The table below lists distance to the site's neighbours and maximum atomic spin moment for 10 point defects in crystals that contain oxygen. All values are calculated, using r2SCANh in the unnamed code.

| crystal | crystal structure | defect | mean distance to neighbours (Å) | max. spin moment of an atom (μB) |
|---|---|---|---|---|
| GeNi2O4 | spinel | H-doped, cell of 28 atoms | 1.5594 | 1.728 |
| CrIn2TeO8 | Cmmm | N-doped, cell of 24 atoms | 1.6501 | 1.869 |
| SiO2 | I-42d | 12.5% Fe | 1.7562 | 3.187 |
| HfO2 | P4_2/nmc | Fe-doped, cell of 48 atoms | 1.8016 | 3.354 |
| LiLa2FeO6 | R-3 | Ir-doped, cell of 40 atoms | 1.9432 | 2.616 |
| ScTaO4 | P2/c | 12.5% Ir | 1.9660 | 0.966 |
| Sc2Ge2O7 | C2/m | P-doped, cell of 33 atoms | 2.1392 | 0.397 |
| TaNO | C2/m | Pb-doped, cell of 48 atoms | 2.2599 | 0.651 |
| SrTiO3 | I4/mcm | K-doped, cell of 40 atoms | 2.3340 | 0.426 |
| Ca2SnO4 | Pbam | P-doped, cell of 28 atoms | 2.5965 | 0.533 |

For distance to the site's neighbours, P-doped Ca2SnO4 is at the top with 2.5965 Å. H-doped GeNi2O4 is at the bottom with 1.5594 Å. There is a rough inverse trend. A larger maximum atomic spin moment mostly comes with a smaller distance to the site's neighbours. Fe-doped HfO2 and H-doped GeNi2O4 go against this. Fe-doped HfO2 has the larger maximum atomic spin moment of the two (3.354 μB against 1.728 μB), but its distance to the site's neighbours is larger: 1.8016 Å against 1.5594 Å.